# Calculated distance to the site's neighbours and density of states near the Fermi level for point defects in crystals that contain nickel

The values of distance to the site's neighbours and density of states near the Fermi level shown here for 8 point defects in crystals that contain nickel were obtained from calculations with PBEsol, run in VASP.

| crystal | crystal structure | defect | mean distance to neighbours (Å) | DOS within 0.4 eV of the Fermi level (states/eV per atom) |
|---|---|---|---|---|
| Ni | hcp | 6.25% Pt | 2.514 | 1.6 |
| Co3Ni4Pt | P4/mmm | 12.5% Cu | 2.549 | 1.2 |
| MnNiSb | half-Heusler | Ga-doped, cell of 24 atoms | 2.476 | 0.3 |
| Fe5Ni3Pt2 | P4/mmm | 10% Ru | 2.662 | 0.9 |
| Ni2B | I4/mcm | 6.25% Co | 2.435 | 0.7 |
| Ni4Si3Ge | R3 | 25% Fe | 2.569 | 0.4 |
| ZnNi3 | Cu3Au type | 25% Cu | 2.474 | 1.3 |
| CaNi2 | cubic Laves | Sr-doped, cell of 24 atoms | 3.004 | 0.8 |

Of all the entries, Sr-doped CaNi2 reaches the largest distance to the site's neighbours and Ni2B with 6.25% Co the smallest, with 3.004 Å and 2.435 Å respectively. Knowing the density of states near the Fermi level of a crystal in this set says little about its distance to the site's neighbours.